**Crystals of space group C2/m: formation energy and net spin moment per atom**

We report here the formation energy and net spin moment per atom of 7 crystals of space group C2/m, as calculated at the PBE level in Quantum ESPRESSO 7.5. Mean atomic masses were computed from the chemical formulae and do not depend on the calculations.

| crystal | formation energy (eV/atom) | mean atomic mass (u) | net moment per atom (μB) |
|---|---|---|---|
| NbV2RuO8 | −2.1166 | 35.3 | 0.1 |
| Li2TaMn3O8 | −2.0719 | 34.8 | 0.3 |
| Li2Cu3F6 | −1.7327 | 29.0 | 0.1 |
| Li3Co2SbO6 | −1.4171 | 29.7 | 0.5 |
| Na2IrO3 | −1.1827 | 47.7 | 0.2 |
| Mn5CdTe6 | −0.0895 | 96.1 | 1.7 |
| Ni5Pd | 0.0400 | 66.6 | 0.6 |

- In general, the net spin moment per atom tends to be larger where the formation energy is higher.
- The comparison of Li2Cu3F6 with Li2TaMn3O8 runs counter to this trend. Although Li2Cu3F6 has the higher formation energy of the two (−1.7327 eV/atom against −2.0719 eV/atom), its net spin moment per atom is smaller (0.1 μB against 0.3 μB).
- At 0.0400 eV/atom, the formation energy of Ni5Pd is the highest in the set. The lowest value, −2.1166 eV/atom, belongs to NbV2RuO8.

It should be borne in mind that some of these crystals are purely hypothetical, and calculations of this type do not reveal which of them can be made.